For 7 crystals that contain aluminium, the Fermi velocity, formation energy and volume per atom given here were obtained from calculations with PBEsol, performed in Quantum ESPRESSO.

```
crystal            mean Fermi velocity (×10⁵ m/s)  formation energy (eV/atom)  volume per atom (Å³)
Al2Tl (CdI2 type)                           12.09                      0.2348                20.941
Al2Si (CdI2 type)                           13.27                      0.1046                15.342
AlAu (CsCl type)                            10.54                     -0.2861                15.985
TiAlCoCu (P4mm)                              2.98                     -0.3619                12.622
TiAlFe2 (Heusler)                            2.17                     -0.4816                11.931
TiAl2Ni (P4/mmm)                             3.80                     -0.5562                13.693
TiAlPt2 (P4mm)                               3.11                     -0.8398                15.405
```

The values of the volume per atom span the interval between 11.931 Å³, found for TiAlFe2, and 20.941 Å³, found for Al2Tl. The table shows a tendency for the Fermi velocity to increase along with the volume per atom, such that crystals with a larger volume per atom mostly have a higher Fermi velocity.

One deviation concerns AlAu and Al2Si. The volume per atom is larger for AlAu, at 15.985 Å³ against 15.342 Å³, but the Fermi velocity of AlAu, 10.54 ×10⁵ m/s, is lower than that of Al2Si, 13.27 ×10⁵ m/s. For Al2Si the volume per atom is 15.342 Å³ and for TiAlPt2 it is 15.405 Å³, almost the same value, while the Fermi velocity amounts to 13.27 ×10⁵ m/s for the former and 3.11 ×10⁵ m/s for the latter. Among the crystals in the table, 4 contain titanium. Their mean volume per atom is 13.413 Å³, compared with 17.423 Å³ for the remainder.